Point defects in crystals that contain silicon: computed defect formation energy and density of states near the Fermi level

The table below lists the defect formation energy and density of states near the Fermi level of 11 point defects in crystals that contain silicon, calculated with PBE in Quantum ESPRESSO 7.5.

| crystal | crystal structure | defect | defect formation energy (eV) | DOS within 0.4 eV of the Fermi level (states/eV per atom) |
|---|---|---|---|---|
| Ti3NbSi4 | Pmmm | Ti vacancy (site 3 of 3), cell of 31 atoms | 1.918 | 0.63 |
| Ti3WSi4 | Pmm2 | N interstitial, −0.5% biaxial strain in the (001) plane, cell of 33 atoms | -0.795 | 0.56 |
| ZrSiC2 | Pmc2_1 | C vacancy (4-fold site), cell of 31 atoms | 0.978 | 0.17 |
| SrSi2 | I4_1/amd | O interstitial, cell of 31 atoms | -3.064 | 0.31 |
| W2SiGe | Pmm2 | Si vacancy, cell of 31 atoms | 3.296 | 0.45 |
| CoNi3Si8 | Pm-3m | Si vacancy, cell of 23 atoms | 1.418 | 0.28 |
| Ta5Si3 | P6_3/mcm | Si vacancy, cell of 31 atoms | 2.100 | 0.64 |
| YAlSi | Cmcm | Y-on-Al antisite, cell of 36 atoms | 1.172 | 0.37 |
| WSi2 | I4/mmm | N interstitial, cell of 28 atoms | 2.910 | 0.16 |
| NbSiC2 | P6_3mc | O interstitial, cell of 33 atoms | -1.352 | 0.36 |
| TaSiC2 | P6_3mc | Ta-on-Si antisite, cell of 32 atoms | 0.134 | 0.34 |

Of all entries, the Si vacancy in Ta5Si3 has the highest density of states near the Fermi level, at 0.64 states/eV per atom, while the N interstitial in WSi2 has the lowest density of states near the Fermi level, at 0.16 states/eV per atom. Within this table, density of states near the Fermi level cannot be predicted from defect formation energy in any evident way.